Longitudinal speed of sound and bulk modulus for a set of crystals that contain sulfur

This table lists the longitudinal speed of sound and bulk modulus of 13 crystals that contain sulfur, which I calculated with PET-OMat-S in UPET 0.3.1.

```
crystal      structure  longitudinal speed of sound (km/s)  bulk modulus (GPa)
TaFeS2O2          P2/m                                 5.4                 111
SeS3             Im-3m                                 5.1                  76
LaHS            P4/nmm                                 5.0                  75
Zn2NiCuS8          P-1                                 5.3                  74
Ga2Cu2SeS3          C2                                 5.0                  71
NiGeTeS            R3m                                 4.1                  68
Zn3SeS2          I-4m2                                 4.9                  64
In4TeSeS4           P1                                 3.9                  58
MgCd3S4          P-43m                                 4.4                  54
Cd12Te2Se9S         Cm                                 3.4                  43
Hg3TeSeS          Imm2                                 2.8                  40
NaBiSeS            R3m                                 3.5                  38
Rb2Li2SeS       P2_1/m                                 3.6                  22
```

I find the highest longitudinal speed of sound for TaFeS2O2 (5.4 km/s) and the lowest longitudinal speed of sound for Hg3TeSeS (2.8 km/s). I see a tendency for crystals with a higher bulk modulus to have a higher longitudinal speed of sound too, with some exceptions. Compare Cd12Te2Se9S with Rb2Li2SeS. With 43 GPa against 22 GPa, Cd12Te2Se9S has a higher bulk modulus, yet its longitudinal speed of sound of 3.4 km/s is lower than the 3.6 km/s of Rb2Li2SeS. Of the crystals in the table, 4 contain tellurium. Their mean longitudinal speed of sound is 3.5 km/s, while the others average 4.7 km/s.